## Computed defect formation energy, maximum gap near the Fermi level and outward shift of the neighbours across chlorine vacancies

Here we look at 11 chlorine vacancies. Their defect formation energy, maximum gap near the Fermi level and outward shift of the neighbours were calculated in VASP 6.6.1 with PBE, and the table below shows the results.

| crystal | crystal structure | defect | defect formation energy (eV) | max. gap near the Fermi level (eV) | mean outward shift of neighbours (Å) |
|---|---|---|---|---|---|
| RbNiCl3 | P6_3/mmc | Cl vacancy, cell of 29 atoms | 1.75 | 0.53 | 0.114 |
| KAuCl4 | P2_1/c | Cl vacancy (site 2 of 4), cell of 23 atoms | 1.40 | 2.25 | 0.004 |
| Ag4Br3Cl | Pm-3m | Cl vacancy, cell of 31 atoms | 2.50 | 0.55 | 0.126 |
| MgCl2 | P4_2/mnm | Cl vacancy, −1% biaxial strain in the (001) plane, cell of 23 atoms | 1.54 | 3.00 | −0.059 |
| YClO | P4/nmm | Cl vacancy, cell of 23 atoms | 3.92 | 3.33 | −0.037 |
| Li2MnCl4 | I4/mmm | Cl vacancy (5-fold site), cell of 27 atoms | 4.03 | 2.28 | 0.247 |
| TlCl | rock salt | Cl vacancy, cell of 31 atoms | 3.13 | 1.83 | −0.072 |
| Cd2HgCl6 | – | Cl vacancy (next to 3 Cd), sheet, cell of 26 atoms | 2.59 | 2.44 | 0.346 |
| K2NaCl3 | P-3m1 | Cl vacancy (next to 3 K and 3 Na), −1.2% biaxial strain in the (0001) plane, cell of 23 atoms | 4.43 | 3.91 | 0.026 |
| KLaCl4 | R-3m | Cl vacancy (4-fold site), cell of 23 atoms | 4.12 | 4.37 | 0.169 |
| CsK3Cl4 | Pm-3m | Cl vacancy (next to 6 K), cell of 31 atoms | 4.39 | 3.69 | 0.086 |

The maximum gap near the Fermi level is largest for the Cl vacancy in KLaCl4, at 4.37 eV, and smallest for the Cl vacancy in RbNiCl3, at 0.53 eV. As a rule, though not without exceptions, the crystals whose maximum gap near the Fermi level is larger are also those whose defect formation energy is higher. You can see an exception in the Cl vacancy in MgCl2 and the Cl vacancy in TlCl: the Cl vacancy in MgCl2 has the larger maximum gap near the Fermi level of the two, 3.00 eV compared with 1.83 eV, and still its defect formation energy (1.54 eV) is lower than that of the Cl vacancy in TlCl (3.13 eV). Likewise, the defect formation energy of the Cl vacancy in KAuCl4, 1.40 eV, is lower than that of the Cl vacancy in RbNiCl3, 1.75 eV, even though the maximum gap near the Fermi level of the Cl vacancy in KAuCl4 is larger (2.25 eV versus 0.53 eV). Although the maximum gap near the Fermi level of the Cl vacancy in KAuCl4 (2.25 eV) is close to that of the Cl vacancy in Li2MnCl4 (2.28 eV), the defect formation energy is 1.40 eV for the Cl vacancy in KAuCl4 and 4.03 eV for the Cl vacancy in Li2MnCl4.

All defects here are neutral, and their energies refer to atoms exchanged with the pure elements.